# Calculated minimum direct gap and effective hole mass for crystals that contain germanium

Below are 9 crystals that contain germanium. For each, the minimum direct gap and effective hole mass were calculated with r2SCAN, using VASP.

```
crystal	minimum direct gap (eV)	hole mass (mₑ)
GeSe2 (P6_222)	0.4	0.2
CdGeTeS (R3m)	0.9	0.4
Zn3Si2GeP6 (C2)	1.0	0.3
Ge3PbTe4 (R3m)	1.0	0.3
HfNiGe (half-Heusler)	1.5	0.5
GeSe2 (P3_121)	1.6	0.8
TiGeO3 (Amm2)	2.5	0.7
ZrHf2GeO8 (R3m)	2.8	1.1
Al2Ga2GeO8 (C2/m)	3.8	2.9
```

On the whole, the minimum direct gap is larger where the effective hole mass is larger. This is a tendency, not a law. Not every pair follows this. CdGeTeS has an effective hole mass of 0.4 mₑ, and Zn3Si2GeP6 one of 0.3 mₑ. The minimum direct gap of CdGeTeS is smaller, however, at 0.9 eV compared with 1.0 eV. Of all entries, Al2Ga2GeO8 has the largest effective hole mass (2.9 mₑ). At the other end stands GeSe2 (P6_222), with 0.2 mₑ.